The table below lists the bulk modulus and minimum optical phonon frequency of 13 crystals of space group I4_1/amd, calculated with PBE in VASP 6.6.1.

```
crystal  bulk modulus (GPa)  min. optical phonon at Γ (cm⁻¹)
BaLi4N2                51.1                            55.77
Ge                     67.9                            67.84
YBiO4                 107.3                            34.91
Si                    108.2                           133.65
NaLuO2                108.3                            82.26
CeO2                  119.5                           111.29
YAsO4                 122.9                            97.24
SnO2                  141.1                           141.62
YInN2                 154.0                           112.33
HfO2                  185.0                           114.01
SnSiO4                186.1                           132.89
HfSiO4                218.1                           144.55
SiO2                  223.7                           333.67
```

- YBiO4 shows the lowest minimum optical phonon frequency (34.91 cm⁻¹), and SiO2 the highest (333.67 cm⁻¹).
- Crystals with a higher bulk modulus tend to have a higher minimum optical phonon frequency as well, although the trend is not strict.
- One departure from the trend: YAsO4 has a higher bulk modulus than Si (122.9 GPa versus 108.2 GPa), while its minimum optical phonon frequency is lower (97.24 cm⁻¹ versus 133.65 cm⁻¹).
- The 4 crystals that contain silicon have a mean minimum optical phonon frequency of 186.19 cm⁻¹, against 90.81 cm⁻¹ for the others.